For 16 crystals of space group I4/m that contain oxygen, the table reports the band gap, density, formation energy and lattice parameter a as calculated with PBEsol in SIESTA.

```
crystal    band gap (eV)  density (g/cm³)  formation energy (eV/atom)  a (Å)
TaPb2BiO6            1.4             10.0                     -1.8268   5.89
Ba2TaBiO6            2.7              8.1                     -2.7428   6.01
Ba2WPbO6             2.0              7.9                     -2.4966   6.03
Ba2SnPbO6            0.3              7.7                     -2.1577   5.93
ZnIn2GeO6            0.2              7.0                     -1.4305   5.46
Sr2ZnWO6             3.0              6.9                     -2.6871   5.57
Ba2CaWO6             2.8              6.7                     -3.0182   5.90
Ca2TaBiO6            2.5              6.7                     -2.6107   5.77
Sr2ZrHfO6            3.8              6.6                     -3.5623   5.72
Sr2NbRuO6            0.0              6.2                     -2.7388   5.58
Ca2ZnWO6             2.9              6.0                     -2.6314   5.44
ZnGa2GeO6            0.3              5.8                     -1.2725   5.55
Sr2ZrTiO6            2.6              5.4                     -3.5356   5.61
Sc2ZnGeO6            2.0              5.2                     -2.3840   5.32
Li4WO4               0.0              4.9                     -1.9954   7.59
ZnAl2GeO6            0.6              4.6                     -1.6123   5.51
```

The band gap drops steadily along ZnAl2GeO6 0.6 eV, ZnGa2GeO6 0.3 eV, ZnIn2GeO6 0.2 eV, where a single element descends its group. The table shows a tendency for the formation energy to be lower when the band gap is larger. Compared with Sr2NbRuO6, TaPb2BiO6 has a larger band gap (1.4 eV against 0.0 eV) and still a formation energy that is higher (-1.8268 eV/atom against -2.7388 eV/atom). Among the crystals that contain calcium, 3 in number, the band gap averages 2.7 eV. Among the rest it averages 1.5 eV.

The calculations leave open whether all of these crystals can be made, and some of them exist only on paper.